# Data on films with (010) faces: mean nearest-neighbour distance and surface energy

Listed here are 17 films with (010) faces with their mean nearest-neighbour distance and surface energy. All values were calculated with PET-OMat-S in UPET 0.3.1.

```
crystal         crystal structure    film  mean nearest-neighbour distance (Å)  surface energy (J/m²)
ScAlN2(010)                    Cm   5.1 Å                                 1.89                   1.65
FeNiB(010)                   Ima2   7.5 Å                                 2.02                   2.86
VW2CN2(010)                  Amm2   7.1 Å                                 2.08                   2.57
Ti2NbN3(010)                 Immm   4.3 Å                                 2.11                   1.06
Mo2AsP(010)                Pmc2_1   6.4 Å                                 2.38                   2.06
FeCoNi(010)                  Imm2   3.5 Å                                 2.43                   2.49
CoCu5Pt(010)                   Cm   3.9 Å                                 2.44                   1.78
TiVSi4(010)                P2_1/m   3.6 Å                                 2.45                   1.62
TiNi(010)                  P2_1/m   9.9 Å                                 2.47                   2.05
TiSi2(010)                   Fddd   4.1 Å                                 2.49                   1.89
TaNbAsP(010)                 Imm2   5.2 Å                                 2.53                   2.40
VW2Si6(010)                  Immm  11.7 Å                                 2.54                   2.25
ZrHfSi2(010)               P2_1/m   7.6 Å                                 2.56                   1.82
Ta2WMoSi8(010)               Cmm2  12.0 Å                                 2.57                   2.04
Ir5Ru(010)                   C2/m  12.1 Å                                 2.65                   2.86
Al3Ag(010)                   R-3m   8.7 Å                                 2.73                   0.86
VSn2(010)                    Fddd   7.1 Å                                 2.74                   0.97
```

No clear connection between surface energy and mean nearest-neighbour distance appears in these data. A mean surface energy of 2.47 J/m² holds for the 3 crystals that contain nickel, against 1.84 J/m² for all others.